**Formation energy, mean nearest-neighbour distance and band gap calculated for crystals of space group Amm2**

Using VASP with SCAN, we computed the formation energy, mean nearest-neighbour distance and band gap of 11 crystals of space group Amm2. The results are listed in the table. The mean atomic mass was not calculated in the runs. It was worked out from the chemical formula.

```
crystal,formation energy (eV/atom),mean atomic mass (u),mean nearest-neighbour distance (Å),band gap (eV)
In4Sb3As,-0.1963,112.44,2.7351,0.00
Sc2Hf4FeSb2,-0.4302,122.58,2.7316,0.00
Ag2PtI3Br,-0.2462,124.49,2.6753,0.40
HfWSi4,-0.1281,79.11,2.5812,0.00
Al4Sb3As,-0.2756,68.52,2.5724,0.77
TiAlRu,-0.5311,58.64,2.5575,0.00
TiWSi4,-0.1450,57.34,2.5514,0.00
Ba3PbO4,-2.4789,85.40,2.5206,2.21
Al4SbAs3,-0.4681,56.81,2.4834,1.07
Zr2TiTaN2,-1.2991,73.21,2.1492,0.00
KLaTi2O6,-3.4497,36.97,2.0818,2.32
```

Crystals with a higher mean atomic mass tended to have a larger mean nearest-neighbour distance as well. The trend was broken by Ba3PbO4 and Al4Sb3As: although the mean atomic mass of Ba3PbO4 (85.40 u) was higher than that of Al4Sb3As (68.52 u), its mean nearest-neighbour distance (2.5206 Å) was smaller than that of Al4Sb3As (2.5724 Å). In4Sb3As had the largest mean nearest-neighbour distance of all the crystals, 2.7351 Å, whereas the mean nearest-neighbour distance of KLaTi2O6 was the smallest, 2.0818 Å.